# Maximum zone-centre phonon frequency without LO shift, minimum optical phonon frequency and density for a set of crystals that contain lead

Listed below are 15 crystals that contain lead with their maximum zone-centre phonon frequency without LO shift, minimum optical phonon frequency and density. These are calculated values, obtained with LDA in SIESTA.

```
crystal,"max. phonon at Γ, no LO shift (cm⁻¹)",min. optical phonon at Γ (cm⁻¹),density (g/cm³)
CsPbI3 (cubic perovskite),102,-28.41,5.10
Cs2CdPbI6 (Fm-3m),143,-30.27,5.25
In2Pb2Se5 (P-3m1),189,32.61,7.43
MgPbS2 (P4/mmm),224,36.20,5.56
Cs2Pb2Br3Cl3 (Cm),233,-37.86,4.67
ZnPbS2 (Pmmn),289,-149.65,6.84
LiSiPb (P6_3/mmc),325,44.98,6.56
LiAgPbN2 (P-4m2),468,31.48,7.98
AgPbB (P6_3/mmc),517,-227.17,9.82
PbO2 (rutile),620,-86.76,9.29
SiPbC2 (P-4m2),699,194.67,7.90
Ba2TiPbO6 (P4/mmm),750,-279.76,7.49
Sr2HfPbO6 (C2/m),751,50.26,7.92
Ba2TiPbO6 (Fm-3m),757,-42.64,7.54
TaPb2BiO6 (Fm-3m),863,-228.26,9.89
```

There is a general tendency for the maximum zone-centre phonon frequency without LO shift to be higher where the density is higher. This does not hold for AgPbB and Ba2TiPbO6 (Fm-3m). The density of AgPbB is higher, at 9.82 g/cm³ against 7.54 g/cm³, but its maximum zone-centre phonon frequency without LO shift is lower, at 517 cm⁻¹ against 757 cm⁻¹. In2Pb2Se5 and Ba2TiPbO6 (Fm-3m) have nearly the same density (7.43 g/cm³ and 7.54 g/cm³) but clearly different values of maximum zone-centre phonon frequency without LO shift (189 cm⁻¹ and 757 cm⁻¹).

The negative numbers among the phonon frequencies are the usual way of reporting imaginary frequencies. Where one appears, the structure cannot be considered stable in this form.